12 crystals of three elements listed. Their densities of states near the Fermi level were calculated with LDA, run in Quantum ESPRESSO. Crystal structures: relaxed with PBE+D3(BJ) first. The values here were calculated on those. Mean atomic mass was taken from the chemical formula. No calculation involved.

```
crystal,structure,DOS within 0.2 eV of the Fermi level (states/eV per atom),mean atomic mass (u)
B3SbN4,Pmm2,0.22,26.28
ZrVO4,P-3m1,0.46,34.36
NiPS3,C2/m,0.64,37.17
TiBrO,Pmmn,0.52,47.92
VSbS4,P3m1,0.53,50.16
NbMoS4,Pm,0.48,52.85
NbMoS4,R3m,0.42,52.85
ReMoS4,P-6m2,0.56,68.40
NbTeS,P-3m1,0.59,84.19
NbPt2Se6,C2/m,0.62,106.32
TiSnTe4,P3m1,0.60,112.83
CuHgI4,P-4m2,0.73,128.62
```

Mean atomic mass and density of states near the Fermi level tend to rise together here. There are exceptions. Compare ReMoS4 and NiPS3. ReMoS4 has the higher mean atomic mass, 68.40 u against 37.17 u. But its density of states near the Fermi level is lower, 0.56 states/eV per atom against 0.64 states/eV per atom.